The following table contains 13 crystals of four elements. For each, the elastic constant C12, formation energy, electron–phonon coupling constant and phonon-limited resistivity at 300 K were computed with PBEsol in the unnamed code.

| crystal | C12 (GPa) | formation energy (eV/atom) | electron–phonon coupling λ | resistivity from phonons at 300 K (μΩ cm) |
|---|---|---|---|---|
| TiIrWMo (F-43m) | 196.04 | −0.32 | 0.751 | 46 |
| TiTaNbAl5 (P4/mmm) | 143.16 | −0.34 | 0.189 | 18 |
| TaW2CN2 (P-6m2) | 211.03 | −0.68 | 0.370 | 15 |
| ZrHfCO (P3m1) | 116.65 | −1.81 | 0.450 | 43 |
| TaAlNiCu (P4mm) | 171.60 | −0.28 | 0.618 | 19 |
| Zr2HfC2N (P3m1) | 123.59 | −1.32 | 0.295 | 11 |
| NbW2CN2 (P3m1) | 194.93 | −0.57 | 0.514 | 25 |
| Zr2HfCN2 (P3m1) | 133.54 | −1.63 | 0.584 | 14 |
| TiCuAgRu (I-4m2) | 215.78 | −0.11 | 0.179 | 27 |
| TiCuRuW (P4mm) | 199.44 | −0.09 | 0.220 | 19 |
| ZrHfNb2N4 (P3m1) | 168.51 | −1.57 | 0.556 | 53 |
| Zr2TiTaN4 (P4/mmm) | 133.71 | −1.68 | 1.479 | 25 |
| Nb2W2CN3 (P3m1) | 225.25 | −0.76 | 0.370 | 15 |

The highest elastic constant C12 in the table belongs to Nb2W2CN3 (225.25 GPa), the lowest to ZrHfCO (116.65 GPa). A higher elastic constant C12 mostly goes together with a higher formation energy in this table. Not every pair follows the trend, however. Nb2W2CN3 has a higher elastic constant C12 than TaAlNiCu, with 225.25 GPa compared with 171.60 GPa, but its formation energy of −0.76 eV/atom is lower than the −0.28 eV/atom of TaAlNiCu. The 5 crystals that contain zirconium have a mean elastic constant C12 of 135.20 GPa, compared with 194.65 GPa for the remaining ones. For TaAlNiCu and ZrHfNb2N4, the elastic constant C12 values of 171.60 GPa and 168.51 GPa are nearly equal, whereas the formation energy values of −0.28 eV/atom and −1.57 eV/atom are not.